The table below lists the shear modulus, density and bulk modulus of 13 crystals that contain cobalt, all calculated with PET-OMat-S in UPET 0.3.1.

| crystal | structure | shear modulus (GPa) | density (g/cm³) | bulk modulus (GPa) |
|---|---|---|---|---|
| CoPdPtW | Pmmm | 104.9 | 15.86 | 241.28 |
| Co2Ni3Pd | P3m1 | 89.4 | 9.47 | 185.81 |
| Co3Ni | C2/m | 96.7 | 9.03 | 172.36 |
| Co2NiRu | Cm | 102.9 | 9.92 | 170.79 |
| TaNbAl4Co6 | Pmm2 | 73.4 | 7.94 | 165.78 |
| MnCoNi3Pd3 | P-4m2 | 69.4 | 9.77 | 154.84 |
| Mn3CrCo4Ge4 | C2/m | 60.8 | 8.35 | 148.08 |
| MnCo3 | Pmm2 | 103.2 | 8.91 | 144.24 |
| Ti4Al3CoCu8 | P4/mmm | 37.6 | 6.41 | 126.79 |
| Li2CdCo6Si3 | Cmmm | 76.5 | 6.66 | 124.53 |
| CeCo2GeSn | I4mm | 39.0 | 8.14 | 94.90 |
| Cr3CoAs4 | P2/m | 46.3 | 6.82 | 94.60 |
| TiCo2WO8 | Amm2 | 33.9 | 5.07 | 61.76 |

The density spans from 5.07 g/cm³ for TiCo2WO8 to 15.86 g/cm³ for CoPdPtW. Crystals with a higher bulk modulus mostly have a higher density as well. TaNbAl4Co6 and MnCo3 go against this. Although TaNbAl4Co6 has the higher bulk modulus of the two, 165.78 GPa against 144.24 GPa, its density is lower, 7.94 g/cm³ against 8.91 g/cm³. We find a further case in Co2Ni3Pd and Co2NiRu. With 185.81 GPa, the bulk modulus of Co2Ni3Pd is higher than the 170.79 GPa of Co2NiRu, yet the density of Co2Ni3Pd, 9.47 g/cm³, is lower than that of Co2NiRu, 9.92 g/cm³. Taking only the 3 crystals that contain palladium, we get a mean density of 11.70 g/cm³. The other crystals give 7.72 g/cm³.